### Computed surface energy and band gap for a set of films with (11-20) faces

Every value in the table below is a calculated one: the unnamed code was used with r2SCAN to obtain the surface energy and band gap of 8 films with (11-20) faces.

```
crystal         crystal structure    film  surface energy (J/m²)  band gap (eV)
TiB2(11-20)                P6/mmm  10.6 Å                   4.22            0.0
Li2HCl(11-20)                R-3m  11.6 Å                   0.30            4.3
In2CS(11-20)                  R3m  11.5 Å                   0.87            0.5
ScGa3C3(11-20)              P-6m2   6.9 Å                   0.15            0.5
Si6GeC(11-20)                 R3m   7.4 Å                   1.36            0.0
AlBiO3(11-20)                 R-3   7.6 Å                   0.86            3.1
ScNbC2(11-20)                R-3m   4.8 Å                   3.36            0.0
Zn4SeS3(11-20)               P3m1   3.8 Å                   0.38            3.5
```

Crystals with a higher surface energy tend to have a smaller band gap, although the trend is not strict. Zn4SeS3(11-20) and ScGa3C3(11-20) are an example that does not fit. Although the surface energy of Zn4SeS3(11-20) is higher (0.38 J/m², versus 0.15 J/m² for ScGa3C3(11-20)), its band gap is larger (3.5 eV, versus 0.5 eV). TiB2(11-20) stands out with the highest surface energy in the table (4.22 J/m²), while the lowest surface energy belongs to ScGa3C3(11-20) (0.15 J/m²). In surface energy, In2CS(11-20) and AlBiO3(11-20) hardly differ (0.87 J/m² and 0.86 J/m²). In band gap, on the other hand, they are clearly different (0.5 eV and 3.1 eV).